This table gives calculated mean nearest-neighbour distance, minimum direct gap and ionisation energy for 10 films with (110) faces that contain oxygen. The calculations used r2SCAN and were run in the unnamed code.

```json
[
  {"crystal": "Ba4P2O(110)", "crystal structure": "Cmce", "film": "16.2 Å", "mean nearest-neighbour distance (Å)": 2.82, "minimum direct gap (eV)": 1.3, "ionisation energy (eV)": 2.6},
  {"crystal": "Sr2SnO4(110)", "crystal structure": "Cmce", "film": "13.0 Å", "mean nearest-neighbour distance (Å)": 2.14, "minimum direct gap (eV)": 3.0, "ionisation energy (eV)": 5.5},
  {"crystal": "MgZn2O3(110)", "crystal structure": "Cmc2_1", "film": "9.7 Å", "mean nearest-neighbour distance (Å)": 1.91, "minimum direct gap (eV)": 2.4, "ionisation energy (eV)": 5.8},
  {"crystal": "ZrO2(110)", "crystal structure": "P2_1/c", "film": "3.6 Å", "mean nearest-neighbour distance (Å)": 1.98, "minimum direct gap (eV)": 4.3, "ionisation energy (eV)": 6.7},
  {"crystal": "Bi2SeO6(110)", "crystal structure": "Ccce", "film": "8.0 Å", "mean nearest-neighbour distance (Å)": 1.89, "minimum direct gap (eV)": 3.1, "ionisation energy (eV)": 6.9},
  {"crystal": "ThGeO4(110)", "crystal structure": "I4_1/amd", "film": "12.8 Å", "mean nearest-neighbour distance (Å)": 1.85, "minimum direct gap (eV)": 4.2, "ionisation energy (eV)": 7.3},
  {"crystal": "SnO2(110)", "crystal structure": "Pbcn", "film": "11.0 Å", "mean nearest-neighbour distance (Å)": 2.02, "minimum direct gap (eV)": 1.8, "ionisation energy (eV)": 7.5},
  {"crystal": "SiO2(110)", "crystal structure": "rutile", "film": "14.8 Å", "mean nearest-neighbour distance (Å)": 1.73, "minimum direct gap (eV)": 4.8, "ionisation energy (eV)": 8.2},
  {"crystal": "BSbO4(110)", "crystal structure": "I4_1/amd", "film": "6.7 Å", "mean nearest-neighbour distance (Å)": 1.59, "minimum direct gap (eV)": 2.1, "ionisation energy (eV)": 8.4},
  {"crystal": "GeO2(110)", "crystal structure": "rutile", "film": "6.3 Å", "mean nearest-neighbour distance (Å)": 1.81, "minimum direct gap (eV)": 2.6, "ionisation energy (eV)": 8.5}
]
```

- By mean nearest-neighbour distance, Ba4P2O(110) comes out on top with 2.82 Å and BSbO4(110) at the bottom with 1.59 Å.
- As a rule, a larger mean nearest-neighbour distance comes with a lower ionisation energy here, with some exceptions.
- The tendency does not hold for SnO2(110) and MgZn2O3(110). With 2.02 Å, SnO2(110) has a larger mean nearest-neighbour distance than MgZn2O3(110) (1.91 Å), while its ionisation energy, 7.5 eV, is higher than that of MgZn2O3(110) (5.8 eV).